**Computed minimum direct gaps of crystals that contain nitrogen**

For 17 crystals that contain nitrogen we calculated the minimum direct gaps with r2SCAN in GPAW, and the results are gathered in the table below. The geometries were taken from an earlier relaxation with PBE. The mean atomic mass is not a result of the calculations but follows directly from the chemical formula.

```
crystal            minimum direct gap (eV)  mean atomic mass (u)
BN (zinc blende)                     9.506                 12.41
AlN (zinc blende)                    4.730                 20.49
MgSiN2 (I-42d)                       4.281                 20.10
Al3GaB2N6 (P3m1)                     4.073                 21.36
GaAl3N4 (Pm)                         4.041                 25.84
GaAl3N4 (P3m1)                       3.850                 25.84
ScInN2 (R-3m)                        2.824                 46.95
ScAlGaN3 (P3m1)                      2.510                 30.61
Al2GaInN4 (P-42m)                    2.265                 36.82
Ge3N4 (I-43d)                        2.115                 39.13
Al2Ga5InN8 (Cm)                      2.100                 39.34
ScN (P6_3/mmc)                       1.580                 29.48
Al3Ga3In2N8 (Pm)                     1.388                 39.49
NaFeN (P6_3mc)                       0.942                 30.95
GaIn2N3 (Cc)                         0.504                 56.90
YScN2 (P4/mmm)                       0.456                 40.47
Y2ScAsN4 (Pmm2)                      0.432                 44.21
```

Looking at the minimum direct gap, the values span from 0.432 eV for Y2ScAsN4 to 9.506 eV for BN. As a rule of thumb for this table, a higher mean atomic mass goes along with a smaller minimum direct gap, though not in every case. ScInN2 and NaFeN break the pattern: ScInN2 has the higher mean atomic mass of the two (46.95 u versus 30.95 u), and still its minimum direct gap (2.824 eV) is larger than that of NaFeN (0.942 eV).